Computed values of maximum atomic spin moment and band gap on the k-point mesh for crystals that contain lithium

For 19 crystals that contain lithium, the maximum atomic spin moment and band gap on the k-point mesh were calculated with PBE+U in VASP 6.6.1, and the results are collected in the following table. Gaps under 0.1 eV are given as zero. Unlike the other quantities, the mean atomic mass follows from the formula and is not a calculated result.

| crystal | max. spin moment of an atom (μB) | gap on the k-point mesh (eV) | mean atomic mass (u) |
|---|---|---|---|
| Cs2LiGdCl6 (Fm-3m) | 6.85 | 4.8 | 64 |
| LiCdFeF6 (P-31c) | 4.42 | 4.0 | 32 |
| Li2CrFeF7 (Imm2) | 3.78 | 2.7 | 23 |
| Li2MgNiF7 (Imma) | 2.34 | 2.3 | 21 |
| Li3CrFe2O6 (C2/m) | 4.27 | 2.3 | 23 |
| Li3Fe2CoO6 (C2/m) | 4.28 | 2.2 | 24 |
| Li10CoSn3O12 (C2) | 2.71 | 2.1 | 26 |
| Li2FeCoF7 (Imma) | 4.42 | 2.0 | 24 |
| Li6VMn2F18 (P321) | 2.97 | 1.7 | 20 |
| Li2Co2O3 (P4_32_12) | 2.58 | 1.6 | 26 |
| LiVTe3O12 (P2) | 0.00 | 1.5 | 37 |
| Li5Fe5Co2O12 (C2) | 4.30 | 1.4 | 26 |
| Li3Cr3FeO8 (P-1) | 4.27 | 0.8 | 24 |
| Ca2LiCo3O6 (Fmmm) | 1.31 | 0.8 | 30 |
| LiMn2HgF7 (Imma) | 4.66 | 0.5 | 41 |
| Li3NiIrO5 (P-1) | 1.73 | 0.3 | 35 |
| Li3Mn2Ni2O8 (P-1) | 3.15 | 0.0 | 25 |
| LiNi6Ag2F18 (P321) | 1.84 | 0.0 | 34 |
| LiEuGe2 (Pnma) | 6.73 | 0.0 | 76 |

No clear relation between the band gap on the k-point mesh and the maximum atomic spin moment can be discerned in this table.